Calculated surface energy and density of states near the Fermi level for films with (10-11) faces

Calculated values only: surface energy and density of states near the Fermi level of 10 films with (10-11) faces, obtained with VASP at the r2SCAN level.

\begin{tabular}{lrrrr}
\hline
crystal & crystal structure & film & surface energy (J/m²) & DOS within 0.2 eV of the Fermi level (states/eV per atom) \\
\hline
TiB2(10-11) & P6/mmm & 6.1 Å & 3.21 & 0.332 \\
MgB2(10-11) & P6/mmm & 10.6 Å & 1.92 & 0.227 \\
AlGa8Ni6(10-11) & R-3 & 11.1 Å & 1.75 & 0.409 \\
Ag2Pd7(10-11) & P-31m & 10.6 Å & 1.63 & 1.389 \\
Y2C(10-11) & R-3m & 15.2 Å & 1.25 & 0.790 \\
ThAg2(10-11) & P6/mmm & 10.3 Å & 1.15 & 0.778 \\
Ag3Au2(10-11) & R-3m & 9.9 Å & 1.04 & 0.294 \\
Al(10-11) & R-3m & 5.8 Å & 0.76 & 0.173 \\
BaSr4(10-11) & R-3m & 10.9 Å & 0.41 & 1.502 \\
GeSb2Te2Se2(10-11) & R-3m & 7.1 Å & 0.14 & 0.364 \\
\hline
\end{tabular}

For these entries, surface energy and density of states near the Fermi level appear unrelated. The density of states near the Fermi level ranges from 0.173 states/eV per atom for Al(10-11) to 1.502 states/eV per atom for BaSr4(10-11).